Crystals of space group R3m that contain oxygen: mean nearest-neighbour distance, band gap and density

Below are 7 crystals of space group R3m that contain oxygen. Their mean nearest-neighbour distance, band gap and density were calculated using rVV10 as implemented in the unnamed plane-wave code. The mean atomic mass is not a calculated result but follows from the formula.

```
crystal  mean nearest-neighbour distance (Å)  mean atomic mass (u)  band gap (eV)  density (g/cm³)
WO2                                    2.066                  71.9            1.0           10.213
MoO2                                   2.055                  42.6            0.5            6.137
NbO2                                   2.098                  41.6            0.0            5.489
TiO2                                   2.020                  26.6            0.5            3.816
TeCO                                   1.430                  51.9            2.4            3.284
SeCO                                   1.355                  35.7            3.6            2.659
CSO                                    1.304                  20.0            4.4            1.646
```

The band gap generally runs against the mean nearest-neighbour distance: where one is larger, the other is usually smaller. Not every pair fits. WO2 has a mean nearest-neighbour distance of 2.066 Å and TiO2 one of 2.020 Å, yet the band gap of WO2 (1.0 eV) is larger than that of TiO2 (0.5 eV).